**Crystals that contain potassium, minimum direct gaps**

I ran LAK calculations in VASP on 11 crystals that contain potassium to get their minimum direct gaps. The table gives the results. The geometries come from an earlier relaxation with r2SCAN. The mean atomic mass is not a result of the calculations. It follows directly from the formula.

```
crystal,structure,minimum direct gap (eV),mean atomic mass (u)
KTcSe4,I4_1/a,0.3,75
KCdI3,cubic perovskite,0.9,106
KLiSn4I10,I422,1.9,112
K3AsS4,I-42m,2.8,40
K2ScAuCl6,Fm-3m,2.9,53
KLiSn4Br10,I422,3.0,82
KAuC2N2,R-3,3.0,48
K2PtF6,P-3m1,3.1,43
KLaSn2O6,P4/mmm,3.3,51
KTcO4,I4_1/a,3.7,33
KClO3,R3m,5.7,25
```

Where the mean atomic mass is higher, the minimum direct gap tends to be smaller, with some exceptions. KLaSn2O6 does not fit this: its mean atomic mass is higher than that of K3AsS4 (51 u against 40 u), yet its minimum direct gap is larger (3.3 eV against 2.8 eV).

For the 3 entries that contain oxygen, the mean minimum direct gap comes to 4.2 eV, compared with 2.2 eV for all others. In this set the minimum direct gap is smallest for KTcSe4 (0.3 eV) and largest for KClO3 (5.7 eV). Keep in mind that calculations of this kind do not establish that the crystals can be made. Some exist only on paper.